Change in volume per atom and distance to the site's neighbours, calculated for point defects in crystals that contain silver

The table gives change in volume per atom and distance to the site's neighbours for 15 point defects in crystals that contain silver, calculated with PBEsol in the unnamed plane-wave code.

| crystal | crystal structure | defect | change in volume (%) | mean distance to neighbours (Å) |
|---|---|---|---|---|
| AlAgS2 | P3m1 | 12.5% Te | 6.133 | 2.62 |
| Ag3AsS4 | Pmn2_1 | 25% Bi | 2.589 | 2.51 |
| Al2CuAg | P-6m2 | 11.1% In | 2.185 | 2.91 |
| AgCl | rock salt | Mn-doped, cell of 32 atoms | 1.280 | 2.52 |
| BaAgBi | P6_3/mmc | Rb-doped, cell of 24 atoms | 1.207 | 3.70 |
| AgAuTe4 | P2/c | Pb-doped, cell of 24 atoms | 1.146 | 3.09 |
| CdAg2SiS4 | Pmn2_1 | Ge-doped, cell of 32 atoms | 0.859 | 2.24 |
| GaInCuAgTe4 | I-4 | 12.5% Hg | 0.447 | 2.78 |
| InAg3 | Cu3Au type | Au-doped, cell of 32 atoms | 0.047 | 2.93 |
| Al7AgPt5Ru2 | Cm | Ge-doped, cell of 45 atoms | 0.042 | 2.83 |
| Cu3Ag3Sn2 | Pm | 25% In | -0.660 | 2.87 |
| Ag2IBrO8 | I-4 | 12.5% Cd | -0.742 | 2.47 |
| Ag2HgSiTe2Se2 | C2 | Zn-doped, cell of 32 atoms | -1.109 | 2.62 |
| ScAgSn | P-62m | Al-doped, cell of 27 atoms | -1.353 | 2.75 |
| AgAuO | Cmme | Cd-doped, cell of 24 atoms | -1.388 | 2.12 |

- Of all entries, AlAgS2 with 12.5% Te has the largest change in volume per atom (6.133 %) and Cd-doped AgAuO the smallest (-1.388 %).
- No clear link between change in volume per atom and distance to the site's neighbours appears here.
- Split by whether they contain sulfur, the crystals give mean changes in volume per atom of 3.194 % for the 3 that do and 0.092 % for the others.